### A survey of minimum direct gaps in crystals of space group Pnma that contain oxygen

The table summarizes PBE0@PBE results from GPAW for the minimum direct gaps of 12 crystals of space group Pnma that contain oxygen. The structures used here come from a prior relaxation with PBE. The mean atomic mass is not a calculated result but follows directly from the chemical formula.

```
crystal,mean atomic mass (u),minimum direct gap (eV)
CdSnO3,55.8,2.9
SrSnO3,50.9,3.8
LaInO3,60.3,4.8
PbCO3,53.4,5.2
Sr2WO5,54.9,5.3
HfO2,70.2,5.9
Li2HIO,31.6,6.1
Li3AsO4,20.0,6.8
SrCO3,29.5,7.2
Li2HClO,13.3,7.6
CaCO3,20.0,7.7
KClO4,23.1,8.4
```

The minimum direct gap and the mean atomic mass tend to run counter to each other, with a larger minimum direct gap generally accompanied by a lower mean atomic mass. HfO2 does not fit this tendency: its minimum direct gap is larger than that of SrSnO3 (5.9 eV against 3.8 eV), yet its mean atomic mass is higher (70.2 u against 50.9 u).

Likewise, the minimum direct gap of KClO4 (8.4 eV) is larger than that of Li2HClO (7.6 eV), even though the mean atomic mass of KClO4 is higher: 23.1 u against 13.3 u. The minimum direct gap spans from 2.9 eV for CdSnO3 up to 8.4 eV for KClO4.